# Calculated minimum direct gap and effective hole mass of crystals that contain lithium

Using FLEUR with PBEsol, we computed the minimum direct gap and effective hole mass of 11 crystals that contain lithium, and the table reports the results. All structures used here were relaxed beforehand with PBE. Only the mean atomic mass is not a computed quantity here, as it is determined by the formula.

<table>
<tr><th>crystal</th><th>minimum direct gap (eV)</th><th>mean atomic mass (u)</th><th>hole mass (mₑ)</th></tr>
<tr><td>Na3LiI4 (P-43m)</td><td>3.734</td><td>73</td><td>1.34</td></tr>
<tr><td>LiAlC (P6_3/mmc)</td><td>1.815</td><td>15</td><td>0.61</td></tr>
<tr><td>Ba2NaLiPd2H6 (P-3m1)</td><td>1.711</td><td>44</td><td>0.56</td></tr>
<tr><td>Li6AsP (P-6m2)</td><td>1.913</td><td>18</td><td>0.52</td></tr>
<tr><td>LiBeBi (P4/nmm)</td><td>0.455</td><td>75</td><td>0.16</td></tr>
<tr><td>LiGaC (P6_3/mmc)</td><td>1.471</td><td>30</td><td>0.33</td></tr>
<tr><td>BaLiBi (P-62m)</td><td>0.487</td><td>118</td><td>0.15</td></tr>
<tr><td>BaLi2Se2 (I4/mmm)</td><td>1.648</td><td>62</td><td>0.57</td></tr>
<tr><td>Li2Se (antifluorite)</td><td>3.237</td><td>31</td><td>0.57</td></tr>
<tr><td>Cs2LiLaI6 (Fm-3m)</td><td>2.955</td><td>117</td><td>1.05</td></tr>
<tr><td>Li2TaNbO6 (R-3)</td><td>2.910</td><td>38</td><td>1.80</td></tr>
</table>

- The values of the effective hole mass span a range between BaLiBi, at 0.15 mₑ, and Li2TaNbO6, at 1.80 mₑ.
- Crystals with a larger minimum direct gap tend to have a larger effective hole mass as well, although the trend is not strict.
- Compared with BaLi2Se2, Li6AsP has a larger minimum direct gap (1.913 eV versus 1.648 eV) but an effective hole mass that is smaller (0.52 mₑ versus 0.57 mₑ), contrary to the general tendency.
- Cs2LiLaI6 and Li2TaNbO6 have nearly the same minimum direct gap, 2.955 eV and 2.910 eV, but clearly different effective hole masses, 1.05 mₑ and 1.80 mₑ.